# Density and mean nearest-neighbour distance for crystals that contain nitrogen

For each of 10 crystals that contain nitrogen, the density and mean nearest-neighbour distance were calculated using MACE-MPA-0 as implemented in MACE, and the results are collected in the following table.

```
crystal       structure  density (g/cm³)  mean nearest-neighbour distance (Å)
Li4GeSn3N4O4         P1            4.606                                1.927
ZrNb3C2N2            Pm            7.492                                2.231
Ga3AlN4              Pm            5.301                                1.933
NbMoCN              R3m            8.312                                2.165
Er3InN            Pm-3m            9.632                                2.584
Al3AsN2            P3m1            3.639                                1.993
ZrMoN2             R-3m            7.900                                2.237
Sc2AlGaN4           I-4            3.930                                1.976
AlIn3SbN3           R3m            6.128                                2.121
CuPb2N2          I4/mmm            9.793                                2.057
```

On the whole, the density tends to be higher where the mean nearest-neighbour distance is larger. A comparison of ZrNb3C2N2 and CuPb2N2 runs against this tendency. ZrNb3C2N2 has the larger mean nearest-neighbour distance of the two (2.231 Å against 2.057 Å), while its density (7.492 g/cm³) is lower than that of CuPb2N2 (9.793 g/cm³). Er3InN shows the largest mean nearest-neighbour distance of all entries, 2.584 Å. At the other end of the range lies Li4GeSn3N4O4, with 1.927 Å.